## Table of formation energy and Fermi velocity for crystals that contain tantalum

Listed here are 12 crystals that contain tantalum with their formation energy and Fermi velocity. These are calculated values, obtained with WC in GPAW 26.7.0, not measurements.

| crystal | structure | formation energy (eV/atom) | mean Fermi velocity (×10⁵ m/s) |
|---|---|---|---|
| TaSn | zinc blende | 1.6137 | 2.90 |
| TaGe | zinc blende | 1.0757 | 3.83 |
| TaNb | R-3m | 0.3032 | 5.18 |
| TaC | zinc blende | −0.0770 | 6.88 |
| TaW2Mo | Pmmm | −0.1090 | 7.57 |
| TaPt | CsCl type | −0.2866 | 4.48 |
| TiTaAl2 | I4/mmm | −0.3348 | 3.91 |
| TaNiSi | half-Heusler | −0.3746 | 3.80 |
| TaVC2 | P4/mmm | −0.5307 | 5.23 |
| HfTaB2 | P4/mmm | −0.5597 | 7.70 |
| TaNbC2 | P4/mmm | −0.6663 | 8.61 |
| TaB2 | P6/mmm | −0.6889 | 8.72 |

Broadly, the formation energy moves against the Fermi velocity: a higher Fermi velocity mostly goes with a lower formation energy. TaNb and TaNiSi show an exception. The Fermi velocity is higher for TaNb (5.18 ×10⁵ m/s, against 3.80 ×10⁵ m/s for TaNiSi), yet the formation energy of TaNb is higher: 0.3032 eV/atom against −0.3746 eV/atom. TaGe and TaNiSi have nearly the same Fermi velocity (3.83 ×10⁵ m/s and 3.80 ×10⁵ m/s), but clearly different formation energies: 1.0757 eV/atom and −0.3746 eV/atom.